The table lists 10 crystals of two elements. For each one it gives the minimum direct gap and volume per atom. All values were calculated with r2SCANh in VASP 6.6.1.

```
crystal             minimum direct gap (eV)  volume per atom (Å³)
HgTe (zinc blende)                    0.197                35.169
InAs (zinc blende)                    0.614                28.155
GaAs (zinc blende)                    1.557                22.545
InP (zinc blende)                     1.591                25.531
ZnS (P6_3mc)                          3.423                19.552
SrO (CsCl type)                       4.144                14.949
BP (zinc blende)                      4.248                11.572
AlP (zinc blende)                     4.505                20.399
BeTe (zinc blende)                    4.583                22.535
La2O3 (P-3m1)                         5.220                16.321
```

La2O3 has the largest minimum direct gap in the table, at 5.220 eV. HgTe has the smallest, at 0.197 eV. As a rule, the minimum direct gap goes down as the volume per atom goes up. It is a tendency, not a law. Not every crystal fits. BeTe has a larger volume per atom than SrO, 22.535 Å³ against 14.949 Å³. Yet its minimum direct gap is larger, 4.583 eV against 4.144 eV. La2O3 and BP also go against the trend. La2O3 has the larger volume per atom, 16.321 Å³ against 11.572 Å³. Yet its minimum direct gap is larger, at 5.220 eV against 4.248 eV. GaAs and BeTe nearly match in volume per atom (22.545 Å³ and 22.535 Å³). Their minimum direct gap values, 1.557 eV and 4.583 eV, are far apart.